A table of mean nearest-neighbour distance and density for crystals of space group P2_13

For 7 crystals of space group P2_13, mean nearest-neighbour distance and density were computed with SIESTA at the AM05 level and are collected below. No calculation enters the mean atomic mass, which is fixed by the formula.

| crystal | mean atomic mass (u) | mean nearest-neighbour distance (Å) | density (g/cm³) |
|---|---|---|---|
| NiSi | 43 | 2.339 | 6.484 |
| CoSi | 44 | 2.298 | 6.862 |
| RuSi | 65 | 2.385 | 8.335 |
| PdBiSe | 131 | 2.663 | 9.644 |
| NiBiSe | 116 | 2.529 | 9.681 |
| PtBiSe | 161 | 2.670 | 11.727 |
| OsSi | 109 | 2.383 | 13.670 |

The largest mean nearest-neighbour distance in the table belongs to PtBiSe (2.670 Å), the smallest to CoSi (2.298 Å). The data show a tendency for mean nearest-neighbour distance to be larger where mean atomic mass is higher. Compared with NiSi, CoSi has a higher mean atomic mass (44 u versus 43 u) and yet a smaller mean nearest-neighbour distance (2.298 Å versus 2.339 Å). Replacing one element by its heavier group neighbour raises mean nearest-neighbour distance each time: NiBiSe 2.529 Å, PdBiSe 2.663 Å, PtBiSe 2.670 Å.